Computed substitution energy and maximum gap near the Fermi level for antimony-doped crystals that contain germanium

The substitution energy and maximum gap near the Fermi level of 10 antimony-doped crystals that contain germanium are listed in the table below. All values were calculated at the PBEsol level with GPAW.

```json
[
  {"crystal": "Si3Ge4Sn", "crystal structure": "I2_12_12_1", "defect": "Sb-doped, cell of 32 atoms", "substitution energy (eV)": 0.765, "max. gap near the Fermi level (eV)": 0.21},
  {"crystal": "Si7Ge5", "crystal structure": "R3", "defect": "Sb-doped, cell of 24 atoms", "substitution energy (eV)": 0.892, "max. gap near the Fermi level (eV)": 0.23},
  {"crystal": "SiGe2", "crystal structure": "P3m1", "defect": "Sb-doped, cell of 36 atoms", "substitution energy (eV)": 0.821, "max. gap near the Fermi level (eV)": 0.32},
  {"crystal": "Si6Ge", "crystal structure": "Cm", "defect": "Sb-doped, cell of 28 atoms", "substitution energy (eV)": 0.854, "max. gap near the Fermi level (eV)": 0.39},
  {"crystal": "Si9Ge5", "crystal structure": "R3m", "defect": "Sb-doped, cell of 42 atoms", "substitution energy (eV)": 1.032, "max. gap near the Fermi level (eV)": 0.43},
  {"crystal": "Si3GeSn", "crystal structure": "Cm", "defect": "Sb-doped, cell of 30 atoms", "substitution energy (eV)": 0.613, "max. gap near the Fermi level (eV)": 0.45},
  {"crystal": "Cd2GeSnO6", "crystal structure": "R3", "defect": "Sb-doped, cell of 40 atoms", "substitution energy (eV)": 1.050, "max. gap near the Fermi level (eV)": 0.54},
  {"crystal": "GeSe", "crystal structure": "–", "defect": "Sb-doped, sheet, cell of 32 atoms", "substitution energy (eV)": 0.944, "max. gap near the Fermi level (eV)": 0.62},
  {"crystal": "Si4GeC5", "crystal structure": "I-4", "defect": "Sb-doped, cell of 40 atoms", "substitution energy (eV)": 2.525, "max. gap near the Fermi level (eV)": 1.33},
  {"crystal": "Ge2SiN4", "crystal structure": "Imma", "defect": "Sb-doped, cell of 28 atoms", "substitution energy (eV)": 3.331, "max. gap near the Fermi level (eV)": 2.02}
]
```

The maximum gap near the Fermi level ranges from 0.21 eV for Sb-doped Si3Ge4Sn to 2.02 eV for Sb-doped Ge2SiN4. On the whole, crystals with a larger maximum gap near the Fermi level are found to have a higher substitution energy. An exception is found for Sb-doped Si3GeSn and Sb-doped Si7Ge5. The maximum gap near the Fermi level of Sb-doped Si3GeSn is larger (0.45 eV against 0.23 eV), yet its substitution energy is lower (0.613 eV against 0.892 eV).